**Crystals of space group I4/mmm: bulk modulus, density and volume per atom**

The following table holds calculated bulk modulus, density and volume per atom for 16 crystals of space group I4/mmm. We run all calculations with LDA in VASP.

| crystal | bulk modulus (GPa) | density (g/cm³) | volume per atom (Å³) |
|---|---|---|---|
| Pb5SeS4 | 62.93 | 8.068 | 25.589 |
| Ge | 65.85 | 5.118 | 23.565 |
| Si | 87.79 | 2.228 | 20.932 |
| Bi2SeO2 | 93.89 | 9.855 | 17.824 |
| Mg5SeS4 | 80.31 | 3.126 | 17.462 |
| NbMo2 | 261.40 | 9.966 | 15.819 |
| Al3W2 | 173.33 | 9.965 | 14.952 |
| Sc2SeO2 | 113.54 | 4.753 | 14.036 |
| KAg2BN2 | 95.48 | 5.815 | 13.977 |
| WSi2 | 243.26 | 10.032 | 13.243 |
| Ba2ScGaO4F2 | 145.75 | 6.265 | 13.022 |
| KLi2BN2 | 66.78 | 2.315 | 10.977 |
| AlNi2 | 203.03 | 7.324 | 10.911 |
| Fe2Ni | 230.24 | 9.080 | 10.386 |
| TiH2 | 158.73 | 4.056 | 6.807 |
| C | 432.98 | 3.410 | 5.849 |

Of all crystals in the table, C has the highest bulk modulus (432.98 GPa) and Pb5SeS4 the lowest (62.93 GPa). In most cases, a higher bulk modulus goes together with a smaller volume per atom. Compare NbMo2 with KLi2BN2: NbMo2 has the higher bulk modulus, 261.40 GPa against 66.78 GPa, while its volume per atom of 15.819 Å³ is larger than the 10.977 Å³ of KLi2BN2. Compare Ge and KLi2BN2: almost equal in bulk modulus (65.85 GPa, 66.78 GPa), they part clearly in volume per atom (23.565 Å³, 10.977 Å³).